The following table gives change in volume per atom, maximum atomic spin moment, distance to the site's neighbours and gap between filled and empty levels for 15 point defects in crystals that contain chlorine. These are calculated values, obtained with VASP at the rev-vdW-DF2 level.

```
crystal    crystal structure                                            defect  change in volume (%)  max. spin moment of an atom (μB)  mean distance to neighbours (Å)  gap between filled and empty levels (eV)
NiCl2                   R-3m  12.5% Se, −2% biaxial strain in the (0001) plane                   0.1                              1.39                           2.3777                                      0.00
Ag2ReCl6                 R-3                                            25% Cd                   0.3                              1.99                           2.5870                                      0.00
ReNCl4                    I4                         S-doped, cell of 24 atoms                   5.3                              0.31                           2.0903                                      0.00
NbCl3O               P-42_1m                                           12.5% N                  -0.1                              0.43                           1.9172                                      0.00
CrCl3                    R-3                        Pt-doped, cell of 32 atoms                   0.7                              2.85                           2.4249                                      0.00
CrInCl2O2               Pmm2                        Zn-doped, cell of 24 atoms                   0.6                              2.63                           2.2604                                      0.00
Bi2BrClO2               P4mm                        Pb-doped, cell of 24 atoms                   0.6                              0.17                           2.4106                                      0.00
CrAlCl2O2               Pmm2                        Mn-doped, cell of 24 atoms                   0.4                              3.75                           2.0200                                      0.02
SbI3Cl8                  P-1                                          11.1% Se                   1.5                              0.17                           2.5158                                      0.09
CdCl2                   R-3m                        Ga-doped, cell of 36 atoms                  -0.2                              0.39                           2.6355                                      0.22
PbHClO                  Pnma                        Sb-doped, cell of 32 atoms                   0.4                              0.33                           2.2148                                      0.52
MgZnCl4                P-4m2                                          6.25% Se                   1.3                              0.52                           2.4079                                      0.65
SnCl2                   Pnma                                            25% Al                  -0.5                              0.24                           2.9588                                      0.66
AlClO                   Pmmn                         N-doped, cell of 24 atoms                   0.7                              0.45                           1.9630                                      0.69
BeCl2                   Ibam                                             5% Te                   3.8                              0.45                           2.4209                                      0.82
```

Averaged over the 3 crystals that contain chromium, the gap between filled and empty levels is 0.01 eV. For the others the mean is 0.30 eV. For this set of crystals, knowing the maximum atomic spin moment gives little guide to the gap between filled and empty levels.